**Calculated band gaps of crystals that contain sulfur**

Calculated band gaps (method LDA, code PySCF) are tabulated for 10 crystals that contain sulfur. Geometries were taken from a prior relaxation with PBEsol. The column for mean atomic mass is derived from the formula alone.

| crystal | band gap (eV) | mean atomic mass (u) |
|---|---|---|
| Sr2SeS (P4/mmm) | 2.4 | 71.57 |
| Rb2S (antifluorite) | 1.8 | 67.67 |
| BaCuSF (P4/nmm) | 1.5 | 62.98 |
| BaTiSO2 (Pmm2) | 1.3 | 49.85 |
| Zn2SeS (R3m) | 1.3 | 60.45 |
| RuSbS (P2_1/c) | 1.0 | 84.96 |
| In2SeS (Pmn2_1) | 0.5 | 85.17 |
| Sm2TeS2 (P-3m1) | 0.0 | 98.49 |
| NiSbTe2S2 (P-6m2) | 0.0 | 83.30 |
| HgSnPb3S5 (I4mm) | 0.0 | 110.12 |

Where the band gap is larger, the mean atomic mass is usually lower. Sr2SeS and BaTiSO2 do not follow this: Sr2SeS has the larger band gap (2.4 eV against 1.3 eV), but its mean atomic mass is higher (71.57 u against 49.85 u).